I ran PW91 calculations in SIESTA 5.4.2 for 8 point defects in crystals that contain tin. The table gives their gap between filled and empty levels and maximum atomic spin moment. The structures were not relaxed with the method used here. That step was done with PBE.

| crystal | crystal structure | defect | gap between filled and empty levels (eV) | max. spin moment of an atom (μB) |
|---|---|---|---|---|
| SnSiO4 | C222_1 | Si vacancy, cell of 23 atoms | 1.1 | 1.048 |
| CsTlSnF6 | P3m1 | F vacancy (1-fold site), cell of 26 atoms | 0.8 | 0.466 |
| SiSnC2 | P3m1 | 16.7% Bi | 0.2 | 0.612 |
| CdMoSnO6 | P312 | H interstitial, cell of 28 atoms | 0.1 | 0.295 |
| ZnSnO3 | R-3 | 12.5% Cu | 0.0 | 0.600 |
| Si3GeSn2N8 | C2 | Al-doped, cell of 28 atoms | 0.0 | 0.216 |
| SnS2 | Fd-3m | Al-doped, cell of 24 atoms | 0.0 | 0.099 |
| HfZn2SnO6 | R3 | 25% Ag | 0.0 | 0.343 |

Crystals with a larger gap between filled and empty levels mostly have a larger maximum atomic spin moment as well. It is a tendency, not a strict rule. Compare the H interstitial in CdMoSnO6 with ZnSnO3 with 12.5% Cu. The H interstitial in CdMoSnO6 has the larger gap between filled and empty levels of the two, 0.1 eV against 0.0 eV. Its maximum atomic spin moment is still smaller, 0.295 μB against 0.600 μB.